**Calculated maximum atomic spin moment and change in volume per atom of point defects in crystals that contain titanium**

The table lists the maximum atomic spin moment and change in volume per atom of 9 point defects in crystals that contain titanium, calculated with r2SCAN in VASP.

| crystal | crystal structure | defect | max. spin moment of an atom (μB) | change in volume (%) |
|---|---|---|---|---|
| TiVO4 | P-42_1m | Bi-doped, cell of 24 atoms | 1.003 | 7.385 |
| Ba2SrTi3O9 | Amm2 | Sc-doped, cell of 30 atoms | 0.080 | 1.723 |
| Cs2TiPCl | P-6m2 | As-doped, cell of 35 atoms | 1.385 | 0.944 |
| HfTi2Si3C6 | P31m | 5.56% B | 0.267 | 0.845 |
| TiO2 | Pbcn | 25% Ga | 0.392 | 0.791 |
| ZrTiPb2O6 | Pmm2 | 8.33% F | 0.798 | 0.774 |
| Ti2CS | P6_3/mmc | Co-doped, cell of 32 atoms | 1.749 | -0.063 |
| TiN | rock salt | Ni-doped, cell of 32 atoms | 1.457 | -0.255 |
| SrTiO3 | cubic perovskite | Mn-doped, cell of 40 atoms | 2.749 | -1.115 |

Range of the change in volume per atom: from -1.115 % for Mn-doped SrTiO3 to 7.385 % for Bi-doped TiVO4. Crystals with a larger change in volume per atom mostly have a smaller maximum atomic spin moment. An exception: the change in volume per atom of Bi-doped TiVO4 is larger than that of HfTi2Si3C6 with 5.56% B (7.385 % against 0.845 %), but its maximum atomic spin moment is larger (1.003 μB against 0.267 μB). Likewise, As-doped Cs2TiPCl has a larger change in volume per atom than TiO2 with 25% Ga (0.944 % compared with 0.791 %), whereas its maximum atomic spin moment is larger (1.385 μB compared with 0.392 μB).